Results for films that contain fluorine: ionisation energy and mean nearest-neighbour distance

We calculated the ionisation energy and mean nearest-neighbour distance of 6 films that contain fluorine with PBEsol+D3(BJ). The runs were done in SIESTA. The table below collects the results.

```
crystal        crystal structure                     film  ionisation energy (eV)  mean nearest-neighbour distance (Å)
RbF(001)                       –  11 Å, Rb at the surface                   5.428                                 2.73
RbKF2(001)                     –   11 Å, K at the surface                   5.850                                 2.66
SrF2(111)               fluorite                    6.7 Å                   7.364                                 2.46
LaOF(0001)                  R-3m                    6.7 Å                   5.609                                 2.41
RbLaF4(11-20)               R-3m                    8.3 Å                   6.837                                 2.38
LaAgF4(11-20)               R-3m                    6.2 Å                   5.128                                 2.33
```

Among these crystals, the ionisation energy is highest for SrF2(111) (7.364 eV). It is lowest for LaAgF4(11-20) (5.128 eV). In this set, the ionisation energy does not follow the mean nearest-neighbour distance in any clear way.